# Computed electron affinity, ionisation energy and minimum direct gap for sheets that contain tellurium

Using CP2K, PBE calculations were carried out for 6 sheets that contain tellurium. The table holds their calculated electron affinity, ionisation energy and minimum direct gap. The crystal structures had been relaxed with rev-vdW-DF2 before these calculations.

```json
[
  {"crystal": "WMoTe4", "form": "2 layers", "electron affinity (eV)": 3.65, "ionisation energy (eV)": 4.64, "minimum direct gap (eV)": 1.0},
  {"crystal": "CdMoTeO6", "form": "single layer", "electron affinity (eV)": 4.79, "ionisation energy (eV)": 8.00, "minimum direct gap (eV)": 3.3},
  {"crystal": "MoTe2", "form": "2 layers", "electron affinity (eV)": 3.75, "ionisation energy (eV)": 4.71, "minimum direct gap (eV)": 1.1},
  {"crystal": "PbSb2Te4", "form": "single layer", "electron affinity (eV)": 3.52, "ionisation energy (eV)": 4.27, "minimum direct gap (eV)": 1.0},
  {"crystal": "WTe2", "form": "single layer", "electron affinity (eV)": 2.88, "ionisation energy (eV)": 3.99, "minimum direct gap (eV)": 1.1},
  {"crystal": "SnSb2Te4", "form": "2 layers", "electron affinity (eV)": 4.29, "ionisation energy (eV)": 4.67, "minimum direct gap (eV)": 0.4}
]
```

- Crystals with a higher ionisation energy mostly had a larger electron affinity as well.
- MoTe2 (ionisation energy 4.71 eV, electron affinity 3.75 eV) and SnSb2Te4 (ionisation energy 4.67 eV, electron affinity 4.29 eV) did not fit: the crystal with the higher ionisation energy had the smaller electron affinity.
- The highest ionisation energy in the table belonged to CdMoTeO6 (8.00 eV), the lowest to WTe2 (3.99 eV).